We calculated the lattice parameter c, band gap, mean nearest-neighbour distance and density of 11 crystals of space group P-4m2 that contain oxygen with revTPSS, using VASP, and list them in the following table.

```
crystal   c (Å)  band gap (eV)  mean nearest-neighbour distance (Å)  density (g/cm³)
ZrHfO4   5.1933            4.3                                 2.08            8.278
TaAlO4   5.1359            3.1                                 1.92            7.619
ZrTiO4   5.1709            2.5                                 2.00            5.302
HfTiO4   5.1222            2.4                                 2.00            7.720
YTaO4    5.3811            2.4                                 2.11            8.049
NbAlO4   5.1503            2.3                                 1.91            5.156
LaTaO4   5.7323            2.0                                 2.17            8.463
HfSnO4   5.2955            1.9                                 2.05            8.883
ScNbO4   5.1949            1.9                                 2.02            5.245
LuNbO4   5.2462            1.5                                 2.07            8.445
LaNbO4   5.7384            1.4                                 2.17            6.495
```

The largest lattice parameter c in the table belongs to LaNbO4 (5.7384 Å), the smallest lattice parameter c to HfTiO4 (5.1222 Å). In most cases, the larger the lattice parameter c, the larger the mean nearest-neighbour distance. NbAlO4 runs against this trend: its lattice parameter c is larger than that of HfTiO4 (5.1503 Å against 5.1222 Å), yet its mean nearest-neighbour distance is smaller (1.91 Å against 2.00 Å). The same kind of exception is seen for HfSnO4 relative to ZrHfO4. The lattice parameter c of HfSnO4 is larger at 5.2955 Å versus 5.1933 Å, yet its mean nearest-neighbour distance of 2.05 Å is smaller than the 2.08 Å found for ZrHfO4.